# Effective hole mass, formation energy, density and effective electron mass across crystals that contain boron

The table lists the effective hole mass, formation energy, density and effective electron mass of 16 crystals that contain boron. All values were calculated with r2SCAN in VASP 6.6.1.

\begin{tabular}{lrrrrr}
\hline
crystal & structure & hole mass (mₑ) & formation energy (eV/atom) & density (g/cm³) & electron mass (mₑ) \\
\hline
Al2In4B2SbAs7 & Amm2 & 0.1 & -0.175 & 5.199 & 0.1 \\
AlGa2BAs4 & Cm & 0.2 & -0.289 & 4.863 & 0.3 \\
In3BN4 & Pm & 0.2 & -0.071 & 6.570 & 0.1 \\
Al4GaB3As8 & Cm & 0.2 & -0.209 & 4.343 & 0.2 \\
B5SbAs2P2 & Imm2 & 0.2 & -0.094 & 4.710 & 0.3 \\
B12BiSb2As3P6 & Pm & 0.3 & -0.048 & 4.996 & 0.3 \\
B4AsP3 & P-43m & 0.3 & -0.385 & 3.614 & 0.3 \\
AlGa2BP4 & Cm & 0.3 & -0.419 & 3.481 & 0.4 \\
B3AsPN & P3m1 & 0.3 & -0.117 & 4.044 & 0.3 \\
B3P2N & Imm2 & 0.3 & -0.428 & 3.119 & 0.4 \\
AlInB2N4 & Pm & 0.6 & -0.749 & 4.439 & 0.4 \\
Sc3BN4 & P2\_1/m & 0.8 & -1.604 & 3.647 & 0.5 \\
AlInB2N4 & Cm & 1.0 & -0.720 & 4.522 & 0.3 \\
Rb2B2SeS5 & P2\_1 & 1.5 & -0.835 & 2.931 & 1.6 \\
SnPbB2O6 & R-3 & 1.9 & -2.181 & 6.065 & 0.5 \\
Y3Al2BN6 & P3m1 & 2.1 & -1.133 & 4.224 & 0.3 \\
\hline
\end{tabular}

The formation energy is highest for B12BiSb2As3P6 (−0.048 eV/atom) and lowest for SnPbB2O6 (−2.181 eV/atom). Where the effective hole mass is larger, the formation energy is usually lower. B12BiSb2As3P6 and AlGa2BAs4 go against this. B12BiSb2As3P6 has the larger effective hole mass (0.3 mₑ against 0.2 mₑ), yet its formation energy is higher (−0.048 eV/atom against −0.289 eV/atom). In the table, 7 crystals contain arsenic. Their mean formation energy is −0.188 eV/atom, compared with −0.904 eV/atom for the rest.

Whether every one of these crystals can actually be made is beyond what these calculations show. Some exist only on paper.